## Band gaps for a set of crystals of space group Immm that contain oxygen

This table summarises the band gaps of 8 crystals of space group Immm that contain oxygen. The values are not measured but were calculated with HSE06@PBE in GPAW 26.7.0. The crystal structures had been relaxed beforehand with PBEsol. Of the quantities listed, only the mean atomic mass is independent of the calculations, since it is fixed by the formula.

| crystal | band gap (eV) | mean atomic mass (u) |
|---|---|---|
| HfSi2SnO8 | 4.452 | 40.1 |
| Hf2SiSnO8 | 3.946 | 52.6 |
| Mg4CdO5 | 3.853 | 29.0 |
| HfSn3O8 | 3.490 | 55.2 |
| Li2PdO2 | 3.155 | 30.5 |
| KNaBi8I2O12 | 3.058 | 90.8 |
| Ge3SnO8 | 2.998 | 38.7 |
| K2ZnO2 | 1.995 | 35.1 |

The band gap ranges from 1.995 eV for K2ZnO2 to 4.452 eV for HfSi2SnO8. The table offers no clear connection between the mean atomic mass of a crystal and its band gap. The 3 crystals that contain hafnium have a mean band gap of 3.963 eV, compared with 3.012 eV for the remainder.